### Density and formation energy of crystals of space group R-3m

Here are density and formation energy for 13 crystals of space group R-3m. All values come from MACE-MPA-0 calculations run in MACE 0.3.16.

\begin{tabular}{lrr}
\hline
crystal & density (g/cm³) & formation energy (eV/atom) \\
\hline
YSc4N5 & 4.62 & -1.8828 \\
CaGa2As2 & 4.70 & -0.6459 \\
Y2Al3N5 & 5.01 & -1.2146 \\
MgZn4O5 & 6.03 & -1.7128 \\
GeSnTe2 & 6.23 & -0.2025 \\
Fe2PI & 6.43 & 0.0292 \\
Rb3Au3Sb2 & 6.48 & -0.4730 \\
CoAg & 9.46 & 0.4446 \\
TaNbCo4 & 11.05 & -0.1919 \\
Al2Cu3Ir3 & 12.32 & -0.1568 \\
CuW & 14.35 & 0.4132 \\
Ta4WC5 & 14.55 & -0.4662 \\
AgIr & 15.80 & 0.3565 \\
\hline
\end{tabular}

- In most cases the crystal with the higher density also has the higher formation energy.
- Not every pair follows it. For Ta4WC5 the density is 14.55 g/cm³ and for Fe2PI it is 6.43 g/cm³, but the formation energy of Ta4WC5 (-0.4662 eV/atom) is lower than that of Fe2PI (0.0292 eV/atom).
- Of all crystals in the table, AgIr has the highest density (15.80 g/cm³) and YSc4N5 the lowest density (4.62 g/cm³).